# Hafnium-doped crystals: distance to the site's neighbours and change in volume per atom

We look at 6 hafnium-doped crystals. The table gives their distance to the site's neighbours and change in volume per atom. The values were calculated in Quantum ESPRESSO with PBEsol.

```
crystal,crystal structure,defect,mean distance to neighbours (Å),change in volume (%)
PbTiO3,P4mm,"Hf-doped, cell of 30 atoms",2.039,1.247
CdTe,zinc blende,"Hf-doped, cell of 32 atoms",2.785,0.727
GaIn3N4,P-43m,"Hf-doped, cell of 32 atoms",2.062,0.390
Sc2ZnO4,R3m,"Hf-doped, cell of 28 atoms",2.143,0.051
ZrCdP2,P3m1,"Hf-doped, cell of 36 atoms",2.621,-0.024
ZrAl3,I4/mmm,"Hf-doped, cell of 32 atoms",2.884,-0.204
```

The distance to the site's neighbours ranges from 2.039 Å for Hf-doped PbTiO3 to 2.884 Å for Hf-doped ZrAl3. The change in volume per atom and the distance to the site's neighbours mostly move in opposite ways. A crystal with a larger change in volume per atom usually has a smaller distance to the site's neighbours. Compare Hf-doped CdTe and Hf-doped Sc2ZnO4. The change in volume per atom is larger for Hf-doped CdTe, 0.727 % against 0.051 %. Still, the distance to the site's neighbours of Hf-doped CdTe is larger, 2.785 Å against 2.143 Å.